Calculations with optB88-vdW in CP2K 2026.2 gave the band gaps of 10 crystals that contain oxygen. The table below shows the results. The geometries come from an earlier relaxation with LDA. The column for mean atomic mass is taken from the formula of each crystal. It is not a calculated result.

| crystal | band gap (eV) | mean atomic mass (u) |
|---|---|---|
| MgSiO3 (R-3) | 6.5 | 20.1 |
| ZrTi2Pb3O9 (Pmm2) | 2.0 | 63.5 |
| InGaZnO4 (R3m) | 1.4 | 44.8 |
| SrNbO3 (P4/mbm) | 0.0 | 45.7 |
| BaSrHfTiO6 (Pmm2) | 2.6 | 54.7 |
| NaTi2BiO6 (P4mm) | 2.4 | 42.4 |
| SbPO5 (C2/c) | 3.0 | 33.2 |
| Ba2IrO4 (I4/mmm) | 0.0 | 75.8 |
| K2Li8TaNbO10 (P1) | 4.2 | 25.8 |
| BaCaHfTiO6 (I-4) | 2.9 | 50.0 |

Most crystals with a higher mean atomic mass show a smaller band gap. Compare BaSrHfTiO6 and InGaZnO4. The mean atomic mass is 54.7 u for BaSrHfTiO6 and 44.8 u for InGaZnO4. The band gap is 2.6 eV for BaSrHfTiO6 and 1.4 eV for InGaZnO4. So BaSrHfTiO6 has the higher mean atomic mass but the larger band gap.